## Calculated maximum shift of a host atom and outward shift of the neighbours of point defects in crystals that contain oxygen

This table lists 18 point defects in crystals that contain oxygen together with their maximum shift of a host atom and outward shift of the neighbours, each computed with MACE-MPA-0 as implemented in MACE.

| crystal | crystal structure | defect | max. shift of a host atom (Å) | mean outward shift of neighbours (Å) |
|---|---|---|---|---|
| SrCaC2O6 | Pmc2_1 | O vacancy (site 1 of 4), cell of 39 atoms | 0.79 | -0.38 |
| LaCuO2 | R-3m | O vacancy, cell of 31 atoms | 0.37 | -0.37 |
| Al2GaInO6 | Cm | O vacancy (next to 1 Ga), cell of 29 atoms | 0.30 | -0.29 |
| MgAl4CdO8 | F-43m | O vacancy (next to 3 Al and 1 Cd), cell of 27 atoms | 0.67 | -0.12 |
| Zn3GaInO6 | R3m | O vacancy (site 5 of 6), cell of 32 atoms | 0.35 | -0.12 |
| TaCrO4 | Cmmm | Ta-on-Cr antisite, −3% biaxial strain in the (001) plane, cell of 24 atoms | 0.09 | -0.01 |
| MgCoGeO4 | Imma | Mg-on-Co antisite, cell of 28 atoms | 0.01 | 0.00 |
| Zr3HfO8 | Amm2 | O vacancy (site 2 of 6), cell of 23 atoms | 0.08 | 0.03 |
| Mg2ZnO3 | C2/m | Zn-on-Mg antisite, −1% biaxial strain in the (11-20) plane, cell of 24 atoms | 0.03 | 0.03 |
| AlGaIn2O6 | R3 | Ga-on-Al antisite, cell of 40 atoms | 0.07 | 0.06 |
| CdSi2SnO6 | C2/c | Sn-on-Cd antisite, cell of 40 atoms | 0.30 | 0.14 |
| TiIr3O8 | P2/m | Ir vacancy (site 1 of 2), cell of 23 atoms | 0.22 | 0.15 |
| Zr3Hf3N4O6 | Cm | Zr vacancy (site 3 of 3), cell of 31 atoms | 0.31 | 0.17 |
| MgSiO3 | Pnma | Si vacancy, cell of 39 atoms | 0.37 | 0.18 |
| Sr2CuO3 | Immm | Sr-on-Cu antisite, cell of 30 atoms | 0.24 | 0.20 |
| ScInO3 | R32 | Sc vacancy, cell of 39 atoms | 0.25 | 0.22 |
| MgZn5O6 | P3m1 | Zn vacancy (site 5 of 5), cell of 35 atoms | 0.46 | 0.24 |
| FeHO2 | Pnma | Fe vacancy, cell of 31 atoms | 0.47 | 0.27 |

The data provide no clear evidence of a correlation between the maximum shift of a host atom and the outward shift of the neighbours. Of the crystals considered, the Fe vacancy in FeHO2 has the largest outward shift of the neighbours, at 0.27 Å, whereas the O vacancy in SrCaC2O6 has the smallest, at -0.38 Å.